Below are 9 crystals of space group I4mm with their density and effective electron mass. The values come from LDA calculations in CP2K 2026.2.

```
crystal	density (g/cm³)	electron mass (mₑ)
Mg3PbO4	4.4	0.756
ZnSnO2	5.8	0.239
MgSn2PbO4	6.4	0.328
TiSnPb2O6	9.0	0.299
LaYMgO4	6.1	0.478
YScInN3	6.4	0.258
CaLaScO4	4.9	0.629
KNa2CuO2	3.2	0.721
ZrTiGe2O6	5.0	0.424
```

Of all the entries, Mg3PbO4 has the largest effective electron mass, at 0.756 mₑ. The smallest is that of ZnSnO2, at 0.239 mₑ. There is a general tendency for the effective electron mass to decrease as the density increases. Compare MgSn2PbO4 with ZnSnO2: the density is 6.4 g/cm³ and 5.8 g/cm³ respectively, so MgSn2PbO4 has the higher density, yet its effective electron mass is larger (0.328 mₑ against 0.239 mₑ). Splitting the table, the 3 crystals that contain tin average 0.289 mₑ in effective electron mass, while the others average 0.544 mₑ.